Survey of surface energy and band gap across films that contain oxygen

The table below lists the surface energy and band gap of 16 films that contain oxygen, calculated with PBE in the unnamed code.

| crystal | crystal structure | film | surface energy (J/m²) | band gap (eV) |
|---|---|---|---|---|
| NaNbO3(10-11) | R-3 | 8.9 Å | 0.57 | 3.82 |
| ZrO2(100) | P4_2/nmc | 3.6 Å | 0.76 | 3.59 |
| HfTiO4(010) | P2/c | 11.2 Å | 0.87 | 3.21 |
| Ba2YNbO6(110) | Fm-3m | 12.0 Å | 1.15 | 2.53 |
| CaO(110) | rock salt | 10.2 Å | 1.45 | 2.22 |
| Y2O3(0001) | R-3c | 5.1 Å | 1.26 | 2.03 |
| Ta2O5(010) | Pmmn | 6.6 Å | 0.64 | 2.03 |
| MgZn2O3(11-20) | P3m1 | 8.2 Å | 1.01 | 1.66 |
| SnO2(100) | rutile | 9.7 Å | 1.06 | 1.44 |
| Mg2ZnCdO4(010) | Amm2 | 12.0 Å | 0.90 | 1.05 |
| GeO2(001) | rutile | 8.7 Å | 1.85 | 0.49 |
| InCuO2(11-20) | R-3m | 5.0 Å | 0.86 | 0.33 |
| Rh2O3(0001) | R-3c | 7.0 Å | 1.19 | 0.31 |
| BaAu2PbO4(010) | C2/m | 9.5 Å | 0.29 | 0.00 |
| Na2LiRh3O6(010) | C2/m | 14.1 Å | 1.58 | 0.00 |
| TiRuO4(100) | P-42_1m | 9.3 Å | 1.06 | 0.00 |

The surface energy ranges from 0.29 J/m² for BaAu2PbO4(010) to 1.85 J/m² for GeO2(001). The data do not indicate a systematic dependence of the band gap on the surface energy. For HfTiO4(010) the surface energy is 0.87 J/m², for InCuO2(11-20) it is 0.86 J/m², practically the same. Their band gap, however, is 3.21 eV and 0.33 eV respectively.